**Crystals that contain boron: band gaps**

The table below lists the band gaps of 8 crystals that contain boron, calculated at the HSEsol level with VASP. All structures were first relaxed at the r2SCAN level. The mean atomic mass is derived from the formula, not from the calculations.

| crystal | mean atomic mass (u) | band gap (eV) |
|---|---|---|
| NbMoB4 (P6/mmm) | 39 | 0.00 |
| NaB (P6_3/mmc) | 17 | 0.00 |
| Pd2B (Pnnm) | 75 | 0.00 |
| InBSb2 (P-4m2) | 92 | 0.00 |
| In5BN6 (P3m1) | 56 | 0.73 |
| AlB2PN2 (P3m1) | 18 | 0.76 |
| B2PN (P3m1) | 17 | 1.13 |
| ScB4N5 (R3m) | 16 | 2.36 |

On the whole, crystals with a higher mean atomic mass have a smaller band gap. Compare In5BN6 with NaB: mean atomic mass 56 u against 17 u, band gap 0.73 eV against 0.00 eV. Here the higher mean atomic mass comes with a larger band gap, contrary to the tendency. For the 4 entries that contain nitrogen, the mean band gap is 1.24 eV. The remaining entries have a mean of 0.00 eV.